For each of the 14 crystals with the Heusler structure that contain germanium below, the density and lattice parameter a were calculated with PET-OMat-S, using UPET 0.3.1.

| crystal | density (g/cm³) | a (Å) |
|---|---|---|
| MnNi2Ge | 8.41 | 5.78 |
| InCo2Ge | 9.08 | 6.07 |
| MgIr2Ge | 13.77 | 6.15 |
| AlNi2Ge | 7.36 | 5.81 |
| Cu2AgGe | 8.73 | 6.16 |
| LiCo2Ge | 7.44 | 5.61 |
| FeCo2Ge | 8.67 | 5.74 |
| ZnCo2Ge | 8.97 | 5.74 |
| MnRu2Ge | 10.13 | 6.00 |
| MnRh2Ge | 9.89 | 6.07 |
| CdCo2Ge | 9.25 | 6.01 |
| MnPd2Ge | 9.37 | 6.23 |
| ZnNi2Ge | 8.65 | 5.81 |
| Co2MoGe | 9.35 | 5.88 |

- The density and the lattice parameter a tend to go up and down together across the table.
- Cu2AgGe and MnRu2Ge run against this trend. The lattice parameter a of Cu2AgGe is larger (6.16 Å versus 6.00 Å), while its density is lower (8.73 g/cm³ versus 10.13 g/cm³).
- The density ranges from 7.36 g/cm³ for AlNi2Ge to 13.77 g/cm³ for MgIr2Ge.